## Minimum direct gap and effective hole mass of crystals of space group C2: calculated values

This exercise uses calculated data for 6 crystals of space group C2. The table gives minimum direct gap and effective hole mass, obtained with LDA in CP2K 2026.2. Before these calculations, all structures had been relaxed with PBE. One column is not a calculated result. The mean atomic mass follows from the formula of each crystal.

| crystal | mean atomic mass (u) | minimum direct gap (eV) | hole mass (mₑ) |
|---|---|---|---|
| Al2Ga3InAs6 | 69.0 | 0.31 | 0.06 |
| GaInTeSe | 97.8 | 0.37 | 0.44 |
| Sc4AlGaN6 | 30.0 | 1.41 | 0.47 |
| Sc4AlInN6 | 33.8 | 1.66 | 0.53 |
| V2ZnO6 | 29.3 | 2.45 | 2.18 |
| Si2SnCO8 | 26.2 | 2.76 | 3.13 |

The largest minimum direct gap in the table belongs to Si2SnCO8, at 2.76 eV. The smallest belongs to Al2Ga3InAs6, at 0.31 eV. Sort the crystals by the effective hole mass. They then stand in exactly the same order as when sorted by the minimum direct gap. The mean minimum direct gap depends on the group. It is 0.70 eV for the 3 crystals that contain gallium. It is 2.29 eV for those that do not.